**Calculated density of states near the Fermi level, formation energy and volume per atom of crystals of space group R-3m**

Using Quantum ESPRESSO, the density of states near the Fermi level, formation energy and volume per atom were calculated at the PBEsol level for 15 crystals of space group R-3m, and the values are summarised in the following table. Unlike the other columns, the mean atomic mass is obtained from the formula rather than from the calculations.

\begin{tabular}{lrrrr}
\hline
crystal & DOS within 0.2 eV of the Fermi level (states/eV per atom) & mean atomic mass (u) & formation energy (eV/atom) & volume per atom (Å³) \\
\hline
Ti4C3 & 0.74 & 32.5 & -0.5472 & 12.35 \\
ZnPbTe2 & 0.22 & 131.9 & -0.2347 & 27.49 \\
Zr2FePd3 & 1.08 & 92.9 & -0.4308 & 16.30 \\
NiRuSi4 & 0.35 & 45.4 & -0.4050 & 13.89 \\
TaCu & 0.76 & 122.2 & 0.2680 & 14.97 \\
Ag4AsF & 0.18 & 87.6 & -0.1819 & 16.68 \\
NiPdSi4 & 0.34 & 46.2 & -0.3367 & 14.49 \\
Hf3V2N5 & 0.48 & 70.7 & -1.6114 & 10.25 \\
ZrTa4C5 & 0.28 & 87.5 & -0.7518 & 11.24 \\
Al3Co2 & 0.68 & 39.8 & -0.2007 & 12.72 \\
HgGeTe2 & 0.39 & 132.1 & -0.0771 & 26.19 \\
Zr2SN & 0.39 & 57.1 & -1.7718 & 14.66 \\
Rh4SbAs & 0.39 & 101.4 & -0.3418 & 16.48 \\
Zr5C2N3 & 0.24 & 52.2 & -1.5765 & 12.18 \\
Al3Co2Ni2 & 1.03 & 45.2 & -0.0855 & 12.07 \\
\hline
\end{tabular}

ZnPbTe2 shows the largest volume per atom (27.49 Å³) and Hf3V2N5 the smallest (10.25 Å³). Broadly speaking, the volume per atom follows the mean atomic mass: where one is higher, the other is usually larger. The comparison of Hf3V2N5 with Al3Co2 runs counter to this trend. Although Hf3V2N5 has the higher mean atomic mass of the two (70.7 u against 39.8 u), its volume per atom is smaller (10.25 Å³ against 12.72 Å³). Averaged over the 3 crystals that contain carbon, the volume per atom is 11.92 Å³. For the other crystals the mean is 16.35 Å³.